The table lists change in volume per atom and distance to the site's neighbours for 7 point defects in crystals that contain zirconium, all calculated with PBE+D3(BJ) in VASP.

```
crystal	crystal structure	defect	change in volume (%)	mean distance to neighbours (Å)
ZrTiSe4	P2/m	25% Bi, −1.5% biaxial strain in the (100) plane	7.311	3.00
ZrHf3Te3Se5	Pm	I-doped, cell of 24 atoms	1.740	2.96
ZrTi2S6	P-3m1	Bi-doped, cell of 36 atoms	1.610	2.66
ZrSe2	CdI2 type	11.1% Lu, +0.75% biaxial strain in the (0001) plane	-0.130	2.77
ZrTiTe4	P2/m	V-doped, cell of 24 atoms	-0.596	2.76
ZrTiS4	P-3m1	12.5% P	-1.689	2.49
ZrHf2Se4S2	Cm	N-doped, cell of 27 atoms	-1.964	2.05
```

ZrTiSe4 with 25% Bi shows the largest change in volume per atom here (7.311 %), N-doped ZrHf2Se4S2 the smallest (-1.964 %). Crystals with a larger change in volume per atom mostly have a larger distance to the site's neighbours as well, though not without exceptions.

Bi-doped ZrTi2S6 runs against this: its change in volume per atom is larger than that of ZrSe2 with 11.1% Lu (1.610 % against -0.130 %), yet its distance to the site's neighbours, 2.66 Å, is smaller than the 2.77 Å of ZrSe2 with 11.1% Lu. For the 3 crystals that contain sulfur, the mean change in volume per atom comes to -0.681 %. The other crystals give a mean of 2.081 %.